**Exercise: maximum atomic spin moment and maximum gap near the Fermi level of point defects in crystals that contain silicon**

We consider 13 point defects in crystals that contain silicon. For each of them, maximum atomic spin moment and maximum gap near the Fermi level were calculated with r2SCAN, using VASP 6.6.1. Before these calculations, all structures had been relaxed with PBEsol.

```
crystal	crystal structure	defect	max. spin moment of an atom (μB)	max. gap near the Fermi level (eV)
SiC	wurtzite	25% Sb, −0.75% biaxial strain in the (0001) plane	0.358	0.34
Si3Ge3N8	Pm	Si vacancy (site 2 of 3), cell of 27 atoms	0.689	1.95
Al2SiO5	Pnma	Sn-doped, cell of 32 atoms	0.366	2.27
TiSi2O6	C222	16.7% N	0.569	2.94
Si5GeN8	I-4	C-doped, cell of 28 atoms	0.396	2.15
SnSiO4	P2_1	N-doped, cell of 24 atoms	0.619	2.09
SiGeO4	Pmmm	25% Fe	1.683	0.96
Si3N4	I-43d	6.25% C	0.385	2.41
SiO2	P1	Sb-doped, cell of 48 atoms	0.248	3.42
Y2Si2O7	C2/m	Sb-doped, cell of 33 atoms	0.230	2.50
TiSiO4	F-43m	Sb-doped, cell of 24 atoms	0.218	1.77
Si4SnC5	I-4	Si vacancy, cell of 29 atoms	0.346	0.52
Ca3SiO5	R3m	As-doped, cell of 27 atoms	0.363	3.18
```

For Sb-doped SiO2 the maximum gap near the Fermi level is 3.42 eV, the largest value in the table. For SiC with 25% Sb it is 0.34 eV, the smallest value. Sorting by the maximum gap near the Fermi level does not put the maximum atomic spin moment in any clear order. The two quantities appear unrelated here. Consider only the 8 crystals that contain oxygen. Their mean maximum gap near the Fermi level comes to 2.39 eV. The remaining crystals give a mean of 1.47 eV.